# Band gap, mean nearest-neighbour distance and basal-plane lattice thermal conductivity at 300 K for a set of crystals of three elements

Table contents: band gap, mean nearest-neighbour distance and basal-plane lattice thermal conductivity at 300 K of 12 crystals of three elements, from PBEsol calculations performed with the unnamed plane-wave code. Unlike the other columns, the mean atomic mass follows from the chemical formula rather than from calculation.

```
crystal    structure  mean atomic mass (u)  band gap (eV)  mean nearest-neighbour distance (Å)  basal-plane lattice thermal conductivity at 300 K (W/(m K))
YVO4        I4_1/amd                  34.0          2.926                                 1.80                                                         7.54
YVO4          I4_1/a                  34.0          2.774                                 1.83                                                         6.95
GaAl3N4       P6_3mc                  25.8          3.475                                 1.90                                                       113.33
Al5InN6         P3m1                  27.8          1.458                                 1.91                                                       130.33
Zn3CdO4        P-4m2                  46.6          0.186                                 2.00                                                        18.05
Ga5As3P2         R3m                  63.5          0.821                                 2.40                                                        32.33
InCuSe2         P3m1                  84.1          0.000                                 2.45                                                         5.49
Cd3Se2S         P3m1                  87.9          0.570                                 2.58                                                         6.37
Al3Ga2Sb5      I-4m2                  82.9          0.605                                 2.66                                                        32.44
ZnCd5Te6        P3m1                 116.1          0.632                                 2.76                                                         4.18
MgHg2Te3        P3m1                 134.7          0.000                                 2.80                                                         1.91
SnPb6Te7        R-3m                 161.1          0.513                                 3.20                                                         1.66
```

The highest basal-plane lattice thermal conductivity at 300 K is found for Al5InN6, the lowest basal-plane lattice thermal conductivity at 300 K for SnPb6Te7. In most cases the mean atomic mass is lower where the basal-plane lattice thermal conductivity at 300 K is higher.

Al3Ga2Sb5 deviates from this trend: its basal-plane lattice thermal conductivity at 300 K (32.44 W/(m K)) exceeds that of YVO4 (I4_1/a) (6.95 W/(m K)), yet its mean atomic mass (82.9 u) is higher than that of YVO4 (I4_1/a) (34.0 u). Averaged over the 3 crystals that contain aluminium, the basal-plane lattice thermal conductivity at 300 K is 92.03 W/(m K). The other crystals average 9.39 W/(m K).